# Calculated maximum atomic spin moment and band gap for crystals that contain oxygen

What follows is a table of 10 crystals that contain oxygen. The maximum atomic spin moment and band gap in it were calculated at the PBEsol0 level with VASP. The crystal structures were relaxed beforehand with r2SCAN, not with the method used for these values. The mean atomic mass isn't a calculated result. It follows directly from the chemical formula.

| crystal | structure | max. spin moment of an atom (μB) | band gap (eV) | mean atomic mass (u) |
|---|---|---|---|---|
| Na4CuO3 | Cc | 0.59 | 3.1 | 25.4 |
| ZrNiO3 | R-3 | 1.72 | 5.3 | 39.6 |
| MnSO4 | Cmcm | 4.62 | 5.7 | 25.2 |
| Mg3FeSi2O8 | Pmc2_1 | 3.69 | 4.3 | 22.4 |
| GeNi2O4 | spinel | 1.70 | 4.4 | 36.3 |
| CrO | P4_2/mmc | 3.52 | 3.9 | 34.0 |
| Mn2SeSO8 | Amm2 | 4.60 | 4.2 | 29.1 |
| MnSeO4 | Cmcm | 4.59 | 3.4 | 33.0 |
| TiNiO3 | R-3 | 1.70 | 4.7 | 30.9 |
| AlFeBi2O6 | R3 | 4.19 | 3.9 | 59.7 |

In this table I can't see any clear relation between maximum atomic spin moment and band gap.

Whether every one of these crystals can be made is a separate question that these calculations do not answer. Some exist only on paper.